Formation energy and minimum direct gap across crystals that contain niobium

For 8 crystals that contain niobium, the table gives the formation energy and minimum direct gap as PBE calculations in VASP yield them. Unlike the other columns, the mean atomic mass needs no calculation, since the formula fixes it.

| crystal | structure | mean atomic mass (u) | formation energy (eV/atom) | minimum direct gap (eV) |
|---|---|---|---|---|
| NaNbN2 | R-3m | 36.0 | -0.813 | 1.3 |
| NbBiH2O6 | R-3 | 40.0 | -1.248 | 1.2 |
| NbSbH2O6 | R-3 | 31.3 | -1.460 | 2.6 |
| K2NbSbO6 | P4/mmm | 38.9 | -2.032 | 1.1 |
| Sr2NbBiO6 | I4/m | 57.3 | -2.472 | 2.2 |
| LiNbO3 | P4mm | 29.6 | -2.557 | 2.7 |
| Ba3CaNb2O9 | P6_3/mmc | 52.1 | -2.985 | 3.2 |
| Lu4NbAlO10 | Cc | 61.2 | -3.326 | 3.6 |

Lu4NbAlO10 has the largest minimum direct gap in the table, 3.6 eV, and K2NbSbO6 the smallest, 1.1 eV. A larger minimum direct gap usually goes with a lower formation energy, although the trend is not strict. Compare NaNbN2 with K2NbSbO6: the minimum direct gap of NaNbN2, 1.3 eV, exceeds that of K2NbSbO6, 1.1 eV, yet the formation energy of NaNbN2, -0.813 eV/atom, is higher than the -2.032 eV/atom of K2NbSbO6.